# Density of states near the Fermi level and Fermi velocity of crystals of space group R3m

Below are 9 crystals of space group R3m. Their density of states near the Fermi level and Fermi velocity come from calculations with WC in FLEUR MaX-R8.1. The crystal structures were relaxed with PBEsol before these calculations. The mean atomic mass is not a calculated result. It follows from the formula.

| crystal | DOS within 0.2 eV of the Fermi level (states/eV per atom) | mean atomic mass (u) | mean Fermi velocity (×10⁵ m/s) |
|---|---|---|---|
| TiWC | 0.69 | 81.24 | 2.7 |
| WMoGe | 0.58 | 117.47 | 3.4 |
| TiTaC | 0.67 | 80.28 | 3.6 |
| WMoSi | 1.05 | 102.62 | 3.8 |
| WMoN | 0.55 | 97.93 | 4.0 |
| Hf2GeSn | 0.50 | 137.08 | 4.3 |
| CdSnTeSe | 0.18 | 109.42 | 5.2 |
| WMoC | 0.49 | 97.27 | 5.8 |
| AlBiSbAs | 0.52 | 108.16 | 9.7 |

Of all the crystals, WMoSi has the highest density of states near the Fermi level (1.05 states/eV per atom). CdSnTeSe has the lowest density of states near the Fermi level (0.18 states/eV per atom). There is a trend in the table. Crystals with a higher Fermi velocity tend to have a lower density of states near the Fermi level. WMoSi does not fit the trend when compared with WMoGe. It has the higher Fermi velocity of the two (3.8 ×10⁵ m/s and 3.4 ×10⁵ m/s). However, its density of states near the Fermi level is higher (1.05 states/eV per atom and 0.58 states/eV per atom). We can follow one element down its group: WMoC 0.49 states/eV per atom, WMoSi 1.05 states/eV per atom, WMoGe 0.58 states/eV per atom. The density of states near the Fermi level does not follow a single direction. The 5 crystals that contain tungsten have a mean density of states near the Fermi level of 0.67 states/eV per atom. For the rest, the mean is 0.47 states/eV per atom.